Summary of maximum atomic spin moments across crystals of three elements

The table lists maximum atomic spin moments for 17 crystals of three elements, calculated with LDA in CP2K. Structures were relaxed beforehand with r2SCAN. Unlike the other columns, the mean atomic mass needs no calculation: the formula fixes it.

```
crystal            max. spin moment of an atom (μB)  mean atomic mass (u)
Y3TiO6 (P-62m)                                  0.6                 41.06
MnSnO3 (R-3)                                    4.7                 44.33
MgNiO2 (R-3m)                                   1.5                 28.75
Fe2SiGe (P2_1)                                  1.2                 53.10
CuGeO3 (R-3)                                    0.6                 36.83
TiVO4 (P2_1/c)                                  1.0                 27.13
Co3NiSi2 (Pm)                                   0.5                 48.61
MnSeO4 (Cmcm)                                   4.8                 32.98
Fe3NiB2 (Cmcm)                                  2.2                 41.31
Cs2MnTe2 (Ibam)                                 4.7                115.19
La2MoO2 (I4/mmm)                                0.1                 81.15
Y3CrO6 (P-62m)                                  0.0                 41.47
CoNiSn2 (Pmma)                                  0.9                 88.76
FeHO2 (Cmcm)                                    3.9                 22.21
TiAlAg2 (P4/mmm)                                0.7                 72.65
MnZnS2 (P3m1)                                   4.7                 46.11
Fe2PO5 (I4_1/amd)                               3.8                 27.83
```

Across these entries the maximum atomic spin moment and the mean atomic mass vary without a clear pattern between them. The mean maximum atomic spin moment is 4.7 μB among the 4 crystals that contain manganese and 1.3 μB among the rest.